### Band gap, refractive index and static permittivity of crystals that contain scandium

We ran r2SCAN+D3(BJ) calculations in the unnamed code for 13 crystals that contain scandium. The table shows the resulting band gap, refractive index and static permittivity.

\begin{tabular}{lrrr}
\hline
crystal & band gap (eV) & long-wavelength refractive index & static relative permittivity \\
\hline
ScBr2Cl (Pm) & 2.781 & 1.9 & 7 \\
LaScBr4Cl2 (Pm) & 2.668 & 2.0 & 10 \\
Sc2GaInO6 (R3) & 4.032 & 2.1 & 16 \\
ScNbO4 (P2/c) & 4.008 & 2.2 & 25 \\
YScV2O8 (I-4) & 2.865 & 2.3 & 20 \\
ScVO4 (I4\_1/a) & 2.777 & 2.4 & 21 \\
ScGa2N3 (Cm) & 2.663 & 2.4 & 11 \\
Sc3Ga2InN6 (R3) & 2.275 & 2.5 & 12 \\
ScAuO2 (R-3m) & 2.201 & 2.6 & 13 \\
Sc2CuAgS4 (I-42m) & 1.606 & 2.6 & 10 \\
YScAlN3 (P3m1) & 0.698 & 2.8 & 37 \\
YScInN3 (P3m1) & 1.540 & 2.9 & 41 \\
YScGaN3 (P3m1) & 1.165 & 2.9 & 47 \\
\hline
\end{tabular}

Crystals with a higher refractive index mostly have a smaller band gap. The tendency does not hold for YScV2O8 compared with LaScBr4Cl2. YScV2O8 has the higher refractive index, 2.3 against 2.0. Its band gap of 2.865 eV is still larger than the 2.668 eV of LaScBr4Cl2. The series YScAlN3 0.698 eV, YScGaN3 1.165 eV, YScInN3 1.540 eV changes one element down a group. The band gap goes up with every step. Calculations like these do not show which crystals can be made. A few of the crystals listed exist only on paper.